For this exercise we calculated the band gaps of 15 crystals of three elements with HSE03, using VASP 6.6.1, and collected the results in the table. We did not relax the structures again, since they had already been relaxed with r2SCAN. The mean atomic mass in the table is not a result of the calculations. It follows from the formula alone.

```
crystal                    band gap (eV)  mean atomic mass (u)
Nb6AlIn (Pm-3)                       0.0                  87.4
In5Sb3P2 (Imm2)                      0.2                 100.1
HgCdTe2 (R3m)                        0.3                 142.1
Ga5In3As8 (Cm)                       0.7                  80.8
GaInS3 (P6_3/mmc)                    0.7                  56.1
Ga4SbAs3 (Pmm2)                      0.7                  78.2
ZrCoBi (half-Heusler)                1.3                 119.7
ZrCoSb (half-Heusler)                1.4                  90.6
CsScSe2 (R-3m)                       2.0                  84.0
HfTiO4 (P4/mmm)                      2.4                  48.4
Ga2TeS2 (I4_1md)                     2.8                  66.2
Ba3WO6 (R-3)                         4.1                  69.2
Al3InO6 (Cm)                         4.8                  29.2
CsCdF3 (cubic perovskite)            5.1                  60.5
SiGeO4 (P321)                        5.6                  27.5
```

Crystals with a higher mean atomic mass mostly have a smaller band gap, although this is a tendency rather than a strict rule. A counterexample is found in CsScSe2 and GaInS3: 84.0 u against 56.1 u in mean atomic mass, so CsScSe2 has the higher mean atomic mass, but 2.0 eV against 0.7 eV in band gap, so its band gap is larger. Compare also ZrCoBi with Nb6AlIn. With 119.7 u against 87.4 u, ZrCoBi has the higher mean atomic mass, while its band gap is larger: 1.3 eV for ZrCoBi and 0.0 eV for Nb6AlIn. The band gap ranges from 0.0 eV for Nb6AlIn to 5.6 eV for SiGeO4.